## Computed density of states near the Fermi level and Fermi velocity of elemental crystals

For 8 elemental crystals, the density of states near the Fermi level and Fermi velocity given here were computed at the LDA level using FLEUR. The geometries were taken from an earlier relaxation performed with PBE+D3(BJ).

\begin{tabular}{lrrr}
\hline
crystal & structure & DOS within 0.2 eV of the Fermi level (states/eV per atom) & mean Fermi velocity (×10⁵ m/s) \\
\hline
Li & hcp & 0.48 & 7.435 \\
Se & Pm-3m & 0.48 & 16.420 \\
S & R-3m & 0.44 & 15.005 \\
S & Pbam & 0.42 & 8.420 \\
Al & hcp & 0.40 & 14.831 \\
Cd & hcp & 0.31 & 11.561 \\
Ag & hcp & 0.29 & 12.461 \\
Zn & hcp & 0.22 & 12.905 \\
\hline
\end{tabular}

In this set of crystals, the density of states near the Fermi level shows no clear dependence on the Fermi velocity.